Films that contain sodium: ionisation energy and band gap

For 8 films that contain sodium, the ionisation energy and band gap given here were computed at the PBEsol level using GPAW 26.7.0. Before these calculations, all structures were relaxed with r2SCAN.

```
crystal         crystal structure    film  ionisation energy (eV)  band gap (eV)
NaI(001)                rock salt  12.8 Å                     6.1           3.68
NaInSe2(11-20)               R-3m   4.0 Å                     5.6           2.24
NaNO2(100)                   Imm2   5.3 Å                     5.2           2.23
Na3Sb(0001)              P6_3/mmc   4.8 Å                     2.8           0.62
Na2Se(110)           antifluorite  19.3 Å                     4.6           1.94
NaTaN2(11-20)                R-3m   9.3 Å                     3.9           1.48
NaBiF6(001)                 Fm-3m   8.6 Å                     9.7           2.98
NaYS2(11-20)                 R-3m   7.9 Å                     5.0           2.36
```

There is a general tendency for the band gap to increase along with the ionisation energy, with some departures from it. One departure concerns NaInSe2(11-20) and NaYS2(11-20). The ionisation energy is 5.6 eV for NaInSe2(11-20) and 5.0 eV for NaYS2(11-20), while the band gap is 2.24 eV and 2.36 eV respectively, so the band gap of NaInSe2(11-20) is smaller despite the higher ionisation energy. Among the crystals listed, NaBiF6(001) has the highest ionisation energy, at 9.7 eV, while Na3Sb(0001) has the lowest, at 2.8 eV.